For this exercise, the elastic constant C11, Fermi velocity, bulk modulus and volume per atom of 12 crystals with the Heusler structure were calculated with LDA, using VASP, and collected in the table below. Calculations with LDA usually underestimate volumes slightly, which leads to densities that are slightly too high.

| crystal | C11 (GPa) | mean Fermi velocity (×10⁵ m/s) | bulk modulus (GPa) | volume per atom (Å³) |
|---|---|---|---|---|
| MnCo2Si | 362 | 3.96 | 261.7 | 10.47 |
| TiNbRu2 | 335 | 3.27 | 258.6 | 14.54 |
| MnCo2Ge | 331 | 4.23 | 246.3 | 11.02 |
| TiZnNi2 | 227 | 3.49 | 197.3 | 11.76 |
| ZnNi2Ge | 212 | 6.67 | 193.9 | 11.43 |
| Ni2AgSn | 187 | 6.63 | 175.2 | 13.71 |
| Al2AuPd | 187 | 12.49 | 167.9 | 14.61 |
| TiInCu2 | 181 | 4.47 | 149.5 | 14.18 |
| LiIn2Ir | 152 | 9.13 | 127.7 | 16.36 |
| LiAlAu2 | 148 | 13.03 | 124.2 | 14.58 |
| LiAlCu2 | 132 | 11.18 | 106.6 | 11.91 |
| Li2AuPd | 110 | 10.95 | 95.4 | 12.71 |

- When the crystals were compared by elastic constant C11 and by bulk modulus, a higher elastic constant C11 was mostly matched by a higher bulk modulus.
- We split the table into the 4 crystals that contain lithium and the others. The mean bulk modulus was 113.5 GPa for the first group and 206.3 GPa for the second.
- The highest bulk modulus in the table belonged to MnCo2Si, at 261.7 GPa, while Li2AuPd had the lowest bulk modulus, at 95.4 GPa.